Calculations with WC in SIESTA 5.4.2 provided the maximum atomic spin moment and density of states near the Fermi level for the 10 point defects in crystals that contain iron in the following table. Structural relaxation preceded the calculations and was done with PBEsol.

```
crystal     crystal structure                                                defect  max. spin moment of an atom (μB)  DOS within 0.4 eV of the Fermi level (states/eV per atom)
MnFePdSi                F-43m                                                25% Pt                               3.3                                                      0.447
AlGaFe3                  R-3m                                                25% Cd                               2.1                                                      0.757
FeNi6Pt                 Fm-3m                            Au-doped, cell of 32 atoms                               2.9                                                      1.126
Fe4CoNiPt2               Amm2                                              12.5% Ga                               2.7                                                      0.982
MgFe4GeO8               F-43m            O vacancy (next to 1 Ge), cell of 27 atoms                               3.9                                                      0.459
Mn2FeSe2S                P3m1  Se vacancy (next to 3 Fe and 3 Mn), cell of 23 atoms                               4.1                                                      0.729
MnFe2Si               Heusler                            Co-doped, cell of 32 atoms                               2.4                                                      0.784
FeAu7                  I4/mmm                            Cu-doped, cell of 32 atoms                               3.2                                                      0.574
FeNiB2                   Amm2                                                25% Co                               1.2                                                      0.446
Fe2Co3Cu3               P-4m2                                              8.33% Ni                               2.7                                                      0.773
```

Among these crystals, the largest maximum atomic spin moment belongs to the Se vacancy in Mn2FeSe2S, at 4.1 μB, and the smallest to FeNiB2 with 25% Co, at 1.2 μB. The density of states near the Fermi level and the maximum atomic spin moment show no clear relation in this table.

Although the density of states near the Fermi level of MnFePdSi with 25% Pt (0.447 states/eV per atom) is close to that of FeNiB2 with 25% Co (0.446 states/eV per atom), their maximum atomic spin moment differs clearly, at 3.3 μB and 1.2 μB. Averaged over the 3 crystals that contain nickel, the maximum atomic spin moment is 2.3 μB, compared with 3.1 μB for the rest.